For 10 crystals that contain titanium, the density of states near the Fermi level, Debye temperature and formation energy were calculated with PBEsol, using SIESTA. The values are collected below.

```
crystal   structure  DOS within 0.2 eV of the Fermi level (states/eV per atom)  elastic Debye temperature (K)  formation energy (eV/atom)
TiMoN2        P-3m1                                                        0.3                         867.09                      -1.400
TiMoN2        P-6m2                                                        0.3                         854.50                      -1.479
Ti3TaC4       Pm-3m                                                        0.2                         805.77                      -0.964
ZrTiN2       P4/mmm                                                        0.4                         775.87                      -2.100
Zr3TiN4       Pm-3m                                                        0.4                         718.89                      -2.154
TiSi           Pnma                                                        0.3                         661.65                      -0.859
TiCrH          Amm2                                                        0.8                         562.52                      -0.143
TiRu      CsCl type                                                        0.3                         503.17                      -0.774
TiZn3    Cu3Au type                                                        0.8                         409.58                      -0.199
TiCoCu2        Pmmm                                                        0.6                         383.13                      -0.033
```

The formation energy and the Debye temperature tend to run against each other. A higher formation energy usually comes with a lower Debye temperature. One case against the tendency: TiMoN2 (P-3m1) has a formation energy of -1.400 eV/atom and Zr3TiN4 one of -2.154 eV/atom, but the Debye temperature of TiMoN2 (P-3m1) (867.09 K) is higher than that of Zr3TiN4 (718.89 K). The Debye temperature ranges from 383.13 K for TiCoCu2 up to 867.09 K for TiMoN2 (P-3m1). Taking only the 4 crystals that contain nitrogen, the mean Debye temperature comes to 804.09 K, against 554.30 K for the remaining ones.